Crystals that contain manganese: net spin moment per atom and band gap on the k-point mesh

These 17 crystals that contain manganese are listed with their net spin moment per atom and band gap on the k-point mesh, which we calculated with r2SCAN in VASP 6.6.1. Before these calculations, the structures had been relaxed with PBE+U. A gap below 0.1 eV counts as zero. No calculation is needed for the mean atomic mass, since the formula fixes it.

| crystal | structure | net moment per atom (μB) | mean atomic mass (u) | gap on the k-point mesh (eV) |
|---|---|---|---|---|
| MnZn2FeF10 | P2_1/c | 0.00 | 30.8 | 1.6 |
| Mn2BO3F | Pnma | 0.00 | 26.8 | 2.1 |
| Ca3MnRhO6 | C2/c | 0.00 | 34.0 | 0.9 |
| Rb6Mn2O7 | P2_1/c | 0.00 | 49.0 | 1.1 |
| Sr2ZrMnO6 | Fm-3m | 0.00 | 41.7 | 2.5 |
| Rb2Mn3O4 | C2/c | 0.00 | 44.4 | 1.1 |
| CsMgMnF6 | Imma | 0.00 | 36.2 | 1.1 |
| RbMnTlO4 | P1 | 0.14 | 58.4 | 0.1 |
| RbMnW2O8 | C2/c | 0.33 | 53.0 | 1.1 |
| MnAgSi2O6 | C2/c | 0.40 | 31.5 | 0.0 |
| MnNiP2O8 | P2_1/m | 0.42 | 25.3 | 0.5 |
| Sr4Mn3MoO12 | P4/mmm | 0.55 | 40.2 | 0.0 |
| SrMgMnF6 | P-31c | 0.56 | 31.2 | 3.5 |
| Cs2Rb2Mn2O5 | C2/c | 0.73 | 57.0 | 0.2 |
| K2Mn2O3F2 | C2/m | 0.89 | 30.5 | 0.0 |
| MnCrO3 | Pna2_1 | 1.40 | 31.0 | 0.0 |
| Mn3FeSiO7 | P6_3 | 1.53 | 30.1 | 0.0 |

Band gap on the k-point mesh and net spin moment per atom roughly move against each other: where the band gap on the k-point mesh is larger, the net spin moment per atom is mostly smaller. Take SrMgMnF6 and Ca3MnRhO6: the band gap on the k-point mesh is larger for SrMgMnF6 (3.5 eV against 0.9 eV), but the net spin moment per atom is larger (0.56 μB against 0.00 μB).